For 10 crystals that contain gold, the volume per atom and density were calculated with PET-OMat-S using UPET 0.3.1. The results are given below. The column of mean atomic mass follows from composition alone.

```
crystal             volume per atom (Å³)  mean atomic mass (u)  density (g/cm³)
InAu3 (Fmmm)                        18.9                 176.4             15.5
Au7Pd2Sn3 (P3m1)                    18.9                 162.3             14.2
MnInNiAu (F-43m)                    16.1                 106.4             11.0
InAuPdSb (F-43m)                    20.9                 135.0             10.7
In2NiAu (C2/m)                      20.4                 121.3              9.9
BaAu2Se2 (I4/mmm)                   25.1                 137.8              9.1
Na4Au3PdPb4 (C222)                  24.8                 134.8              9.0
NaAu (CsCl type)                    22.0                 110.0              8.3
ScAuGe (P4_222)                     21.9                 104.9              7.9
Na2AuSb (Cmcm)                      26.4                  91.2              5.7
```

At 26.4 Å³, the volume per atom of Na2AuSb is the largest in the set. That of MnInNiAu, 16.1 Å³, is the smallest. Crystals with a higher density tend to have a smaller volume per atom. The tendency does not hold for BaAu2Se2 and ScAuGe. Although BaAu2Se2 has the higher density, 9.1 g/cm³ compared with 7.9 g/cm³, its volume per atom of 25.1 Å³ is larger than the 21.9 Å³ of ScAuGe. The higher density of BaAu2Se2 compared with ScAuGe, despite its larger volume per atom, follows from its heavier atoms: the mean atomic mass is 137.8 u for BaAu2Se2 and 104.9 u for ScAuGe. The 4 crystals that contain indium have a mean volume per atom of 19.1 Å³, the others one of 23.2 Å³.

The results do not indicate which of these crystals can actually be made. Some of them have so far only been proposed on paper.